Calculated Young's modulus, transverse speed of sound and volume per atom: crystals of three elements

For each of 6 crystals of three elements, the table gives Young's modulus, transverse speed of sound and volume per atom. These are LDA results obtained with SIESTA.

```
crystal,structure,Young's modulus (GPa),transverse speed of sound (km/s),volume per atom (Å³)
TiMoN2,P-3m1,588,5.6,9.5
Mn2FeSb,F-43m,232,3.0,12.5
Li2CuGe,F-43m,126,3.2,12.4
Mg4SiGe,P4/mmm,114,4.3,21.0
InAlSb2,P-4m2,68,2.3,31.2
Hg2TeS,P3m1,30,1.2,29.0
```

The volume per atom of InAlSb2, 31.2 Å³, is the largest in the table. That of TiMoN2, 9.5 Å³, is the smallest. In most cases, the higher the Young's modulus, the smaller the volume per atom. Mn2FeSb and Li2CuGe depart from this. The Young's modulus of Mn2FeSb is higher (232 GPa against 126 GPa), but its volume per atom is larger (12.5 Å³ against 12.4 Å³).